## Calculated minimum direct gaps of crystals that contain oxygen

In this table you will find 18 crystals that contain oxygen. I computed their minimum direct gaps with B3PW91, running PySCF. For the structures I relied on a prior relaxation with PBEsol, a separate method from the one behind these numbers. The mean atomic mass is taken from the formula, so it is not a calculated result like the rest of the table.

\begin{tabular}{lrrr}
\hline
crystal & structure & minimum direct gap (eV) & mean atomic mass (u) \\
\hline
SiO2 & rutile & 7.5 & 20.03 \\
TiSiO4 & Cmmm & 2.9 & 23.32 \\
TiGeO3 & P4mm & 4.3 & 33.70 \\
GeO2 & rutile & 3.5 & 34.88 \\
AlGaCu2O4 & P-3m1 & 4.1 & 35.97 \\
KNbO3 & cubic perovskite & 3.8 & 36.00 \\
KNbO3 & P4mm & 4.1 & 36.00 \\
KNbO3 & Amm2 & 4.7 & 36.00 \\
TiSnO4 & Cmmm & 3.5 & 38.43 \\
GaInCu2O4 & P-3m1 & 3.0 & 46.95 \\
HfTiO4 & Cmmm & 4.0 & 48.39 \\
SnO2 & rutile & 2.7 & 50.24 \\
SrO & NiAs type & 5.1 & 51.81 \\
CaHfO3 & cubic perovskite & 6.2 & 53.31 \\
WO3 & ReO3 type & 3.2 & 57.96 \\
PbTiO3 & P4mm & 3.8 & 60.61 \\
SrHfO3 & cubic perovskite & 6.1 & 62.82 \\
SnPbO3 & cubic perovskite & 4.0 & 74.78 \\
\hline
\end{tabular}

The minimum direct gap ranges from 2.7 eV for SnO2 up to 7.5 eV for SiO2. If there is a connection between mean atomic mass and minimum direct gap in these crystals, the table does not show it clearly. Down the group, the minimum direct gap goes down without a break: SiO2 7.5 eV, GeO2 3.5 eV, SnO2 2.7 eV.